Computed mean nearest-neighbour distance, density and transverse speed of sound of crystals of space group Pm

Computed values of the mean nearest-neighbour distance, density and transverse speed of sound are given for 10 crystals of space group Pm. We used PET-OMat-S within UPET.

| crystal | mean nearest-neighbour distance (Å) | density (g/cm³) | transverse speed of sound (km/s) |
|---|---|---|---|
| Cu3TeSe | 2.53 | 7.16 | 1.274 |
| Ti3Co2Pt2Si | 2.41 | 9.88 | 2.160 |
| Mg4TeSe2S | 2.56 | 3.12 | 2.224 |
| AlGa4In3As8 | 2.52 | 5.01 | 2.531 |
| Ga4Sb2AsP | 2.49 | 4.99 | 2.534 |
| HfTiW2Si4 | 2.52 | 9.69 | 3.041 |
| Ti3IrSi4 | 2.49 | 6.40 | 3.278 |
| YInN2 | 2.37 | 6.93 | 3.450 |
| HfW2MoN4 | 2.20 | 13.61 | 3.610 |
| ScAl3Ga4N8 | 1.94 | 4.59 | 4.525 |

ScAl3Ga4N8 has the highest transverse speed of sound in the table, at 4.525 km/s. Cu3TeSe has the lowest, at 1.274 km/s. In most cases, the crystals with a higher transverse speed of sound have a smaller mean nearest-neighbour distance. An exception appears for HfTiW2Si4 and Ti3Co2Pt2Si. Their transverse speeds of sound are 3.041 km/s and 2.160 km/s, so the transverse speed of sound of HfTiW2Si4 is higher. Their mean nearest-neighbour distances are 2.52 Å and 2.41 Å, so the mean nearest-neighbour distance of HfTiW2Si4 is larger. We separate the 3 crystals that contain nitrogen from the rest. Their mean transverse speed of sound is 3.862 km/s, against 2.435 km/s for the others. Whether every crystal here can be made is not settled by such calculations. Some of them are known only on paper.